# Results for crystals that contain niobium: Poisson's ratio, transverse speed of sound, elastic constant C13 and elastic constant C11

Calculations with MACE-MPA-0 in MACE provided the Poisson's ratio, transverse speed of sound, elastic constant C13 and elastic constant C11 of 10 crystals that contain niobium, which are listed in the table below.

\begin{tabular}{lrrrrr}
\hline
crystal & structure & Poisson's ratio & transverse speed of sound (km/s) & C13 (GPa) & C11 (GPa) \\
\hline
TaNb5N6 & P-6m2 & 0.2769 & 4.431 & 235.7 & 603.2 \\
Nb2WCN2 & P3m1 & 0.3363 & 3.503 & 230.2 & 548.7 \\
Zr2HfNb2N5 & R3m & 0.3306 & 3.478 & 227.8 & 409.6 \\
Nb4Al3C6 & P6\_3/mmc & 0.2863 & 4.678 & 173.1 & 454.6 \\
Nb2Ni & I4/mcm & 0.3861 & 2.384 & 144.7 & 264.6 \\
NbWSi4 & P4/mmm & 0.2362 & 4.534 & 141.8 & 388.4 \\
Nb3SnPb2O9 & P4/mmm & 0.3814 & 2.508 & 138.3 & 281.4 \\
Ti2NbN3 & I4/mmm & 0.2844 & 4.606 & 114.6 & 456.4 \\
HfTiNb2Si4 & R3m & 0.2771 & 3.171 & 100.7 & 200.2 \\
NbWSiC & P4/mmm & 0.3058 & 2.874 & 31.3 & 328.1 \\
\hline
\end{tabular}

The transverse speed of sound ranges from 2.384 km/s for Nb2Ni to 4.678 km/s for Nb4Al3C6. Crystals with a higher elastic constant C11 tend to have a higher transverse speed of sound as well. The comparison of TaNb5N6 with Nb4Al3C6 departs from the trend: the elastic constant C11 is 603.2 GPa for TaNb5N6 and 454.6 GPa for Nb4Al3C6, but the transverse speed of sound is 4.431 km/s and 4.678 km/s, so TaNb5N6 has the lower value.